**Calculated density of states near the Fermi level, outward shift of the neighbours and maximum shift of a host atom of point defects in crystals that contain tungsten**

Calculations with the unnamed plane-wave code at the PBE level have now been completed for 13 point defects in crystals that contain tungsten, and the table gives their density of states near the Fermi level, outward shift of the neighbours and maximum shift of a host atom.

```
crystal,crystal structure,defect,DOS within 0.4 eV of the Fermi level (states/eV per atom),mean outward shift of neighbours (Å),max. shift of a host atom (Å)
VW2N3,Amm2,"N vacancy (next to 6 W), cell of 29 atoms",0.4,-0.034,0.04
TaWMoN3,R3,"Ta-on-Mo antisite, cell of 24 atoms",0.4,-0.020,0.03
Co3W,P6_3/mmc,"Co-on-W antisite, cell of 24 atoms",0.9,-0.019,0.03
W3Mo5N8,Cm,"W-on-Mo antisite (site 3 of 3), cell of 32 atoms",0.4,-0.013,0.02
TiAl4W,Amm2,"W-on-Ti antisite, cell of 36 atoms",0.6,-0.003,0.08
WMoSi2Ge2,Cm,"W-on-Mo antisite, cell of 36 atoms",0.2,0.003,0.01
TiCuW,P3m1,"Ti-on-W antisite, cell of 27 atoms",1.1,0.004,0.07
WMoN2,Pmm2,"W vacancy, cell of 31 atoms",0.5,0.072,0.10
HfW5N6,P-31m,"W vacancy (site 1 of 3), cell of 35 atoms",0.3,0.079,0.30
TaWN2,Pmm2,"Ta vacancy (site 1 of 2), cell of 23 atoms",0.2,0.091,0.13
HfTi5W2C8,C2/m,"Ti vacancy (site 3 of 3), cell of 31 atoms",0.3,0.091,0.11
Ti2VWO8,Cmm2,"Ti vacancy (site 1 of 2), cell of 23 atoms",0.2,0.133,0.33
Zr4WC5,R-3m,"C vacancy (site 3 of 3), cell of 29 atoms",0.2,0.177,0.28
```

In general, the maximum shift of a host atom is larger where the outward shift of the neighbours is larger, with some exceptions. For the W-on-Mo antisite in WMoSi2Ge2 and the N vacancy in VW2N3, things go the other way: the W-on-Mo antisite in WMoSi2Ge2 leads in outward shift of the neighbours with 0.003 Å against −0.034 Å, but its maximum shift of a host atom is smaller, at 0.01 Å compared with 0.04 Å. The 4 crystals that contain molybdenum have a mean maximum shift of a host atom of 0.04 Å, and the others one of 0.15 Å.